Films with (110) faces: computed surface energy and density of states near the Fermi level

Listed are 7 films with (110) faces with their surface energy and density of states near the Fermi level, all calculated with r2SCAN as implemented in VASP.

| crystal | crystal structure | film | surface energy (J/m²) | DOS within 0.2 eV of the Fermi level (states/eV per atom) |
|---|---|---|---|---|
| Ta5RuW4(110) | P4/mmm | 9.0 Å | 3.0 | 0.767 |
| V3GeN(110) | Cmcm | 11.5 Å | 2.4 | 0.742 |
| Mo(110) | bcc | 15.5 Å | 3.0 | 0.690 |
| IrO2(110) | Pa-3 | 6.9 Å | 2.2 | 0.616 |
| ZrAg5(110) | P4/mmm | 8.3 Å | 1.2 | 0.573 |
| NiH(110) | rock salt | 9.1 Å | 1.8 | 0.560 |
| InAs(110) | rock salt | 4.0 Å | 0.5 | 0.314 |

In general, the surface energy is higher where the density of states near the Fermi level is higher. Compare V3GeN(110) with Mo(110): the density of states near the Fermi level is 0.742 states/eV per atom against 0.690 states/eV per atom, while the surface energy is 2.4 J/m² against 3.0 J/m², so the surface energy of V3GeN(110) is lower despite its higher density of states near the Fermi level.